Below are 13 crystals of space group R-3m. Their mean nearest-neighbour distance, maximum zone-centre phonon frequency without LO shift and minimum optical phonon frequency come from calculations with MACE-MPA-0, run in MACE. The mean atomic mass follows from the formula alone. No calculation of the crystal is needed for it.

```
crystal	mean nearest-neighbour distance (Å)	mean atomic mass (u)	max. phonon at Γ, no LO shift (cm⁻¹)	min. optical phonon at Γ (cm⁻¹)
Na2Li2SO	2.406	17.99	400.36	-211.63
NbGeO4	2.117	38.26	562.03	-210.91
MgCu4O5	2.115	35.85	464.47	-166.00
K2LiLuCl6	2.736	47.28	343.39	-51.19
ZnPbS2	2.697	84.17	257.62	-49.64
EuZnS2	2.704	70.37	262.65	40.24
NiCu2Pt	2.544	95.22	252.54	62.63
Ga2Fe3Mo3	2.535	74.35	223.62	86.83
MnCoNi6	2.430	58.25	237.26	94.43
Ga3InCd2O8	2.069	48.34	636.13	101.39
NiAuO2	2.011	71.92	493.76	113.30
KScO2	2.314	29.01	499.99	114.63
Al2PN	2.217	24.74	340.91	164.08
```

The mean nearest-neighbour distance and the maximum zone-centre phonon frequency without LO shift tend to move in opposite directions. A crystal with a larger mean nearest-neighbour distance usually has a lower maximum zone-centre phonon frequency without LO shift. Not every pair fits. Compare K2LiLuCl6 (mean nearest-neighbour distance 2.736 Å, maximum zone-centre phonon frequency without LO shift 343.39 cm⁻¹) with MnCoNi6 (mean nearest-neighbour distance 2.430 Å, maximum zone-centre phonon frequency without LO shift 237.26 cm⁻¹). The mean nearest-neighbour distance is larger for K2LiLuCl6, and yet the maximum zone-centre phonon frequency without LO shift is higher.

A negative value in this phonon table is not a real frequency. It is an imaginary one, and its presence tells us the structure is not stable in this form.